Calculated values of the elastic constant C11 and formation energy for 8 crystals of space group P3m1 that contain selenium are summarized below. The calculations used PBEsol as implemented in CP2K.

```
crystal    C11 (GPa)  formation energy (eV/atom)
Hg4TeSe2S       65.9                       −0.16
Hg4Se3S         70.0                       −0.18
Ni2SeS         141.4                       −0.30
Pb4TeSeS2       46.6                       −0.34
CdPbSe2         46.1                       −0.41
Cd3TeSeS        71.2                       −0.48
Cd4TeSe2S       69.0                       −0.51
Zn4TeSeS2      103.8                       −0.64
```

The data give no clear sign that the formation energy depends on the elastic constant C11.